# Table of band gap, volume per atom and density for crystals of three elements

Using VASP with r2SCAN+D3(BJ), I obtained the band gap, volume per atom and density of 16 crystals of three elements, listed in the table below. Note on the mean atomic mass: it follows from the formula and does not depend on the calculations.

| crystal | structure | mean atomic mass (u) | band gap (eV) | volume per atom (Å³) | density (g/cm³) |
|---|---|---|---|---|---|
| Bi8PSe3 | P3m1 | 161.6 | 0.0 | 29.8 | 9.0 |
| Hf2CO2 | I4/mmm | 80.2 | 0.0 | 15.3 | 8.7 |
| ZnSnO3 | R3m | 46.4 | 0.4 | 11.7 | 6.6 |
| ZnSnN2 | P2_1/c | 53.0 | 0.5 | 14.0 | 6.3 |
| ZrSiTe | P4/nmm | 82.3 | 0.0 | 22.3 | 6.1 |
| NbVSe4 | R3m | 76.6 | 0.0 | 21.0 | 6.1 |
| MgSnO3 | R32 | 38.2 | 3.1 | 11.1 | 5.7 |
| In4AsP3 | P-43m | 78.4 | 0.9 | 26.0 | 5.0 |
| MgGeN2 | P-6m2 | 31.2 | 0.0 | 10.8 | 4.8 |
| SnPBr | P3m1 | 76.5 | 0.9 | 26.9 | 4.7 |
| Al3SbAs2 | Imm2 | 58.8 | 1.3 | 24.6 | 4.0 |
| Al3SbAs2 | P3m1 | 58.8 | 0.8 | 24.6 | 4.0 |
| Al2TeSe | P-3m1 | 65.1 | 1.3 | 28.0 | 3.9 |
| Al2TeSe | P3m1 | 65.1 | 1.3 | 28.0 | 3.9 |
| Ti4SeS7 | P3m1 | 41.2 | 0.0 | 19.7 | 3.5 |
| AlB7N8 | Fmm2 | 13.4 | 4.3 | 9.3 | 2.4 |

There is a general tendency for the volume per atom to be larger when the mean atomic mass is higher. For ZrSiTe and Al2TeSe (P-3m1), the trend is reversed: ZrSiTe has the higher mean atomic mass of the two (82.3 u and 65.1 u), but the volume per atom of ZrSiTe (22.3 Å³) is smaller than that of Al2TeSe (P-3m1) (28.0 Å³). Averaged over the 3 crystals that contain nitrogen, the volume per atom is 11.4 Å³. For the remaining crystals, the mean is 22.2 Å³.